**Sheets that contain nitrogen: mean nearest-neighbour distance and electron affinity**

We calculated the mean nearest-neighbour distance and electron affinity of 7 sheets that contain nitrogen with PBE, using CP2K, and collected the results in the table below.

| crystal | mean nearest-neighbour distance (Å) | electron affinity (eV) |
|---|---|---|
| ZrSnN2Cl2 | 2.3415 | 6.025 |
| B3PN2 | 1.5422 | 2.671 |
| Ge2BrN | 2.1630 | 4.284 |
| AlBN2 | 1.5387 | 1.787 |
| GaN | 1.8612 | 3.182 |
| Ge2IN | 2.1986 | 4.465 |
| B2PN | 1.5632 | 3.174 |

Here the electron affinity and the mean nearest-neighbour distance put the crystals in the same order, entry for entry. The mean nearest-neighbour distance is largest for ZrSnN2Cl2 (2.3415 Å) and smallest for AlBN2 (1.5387 Å).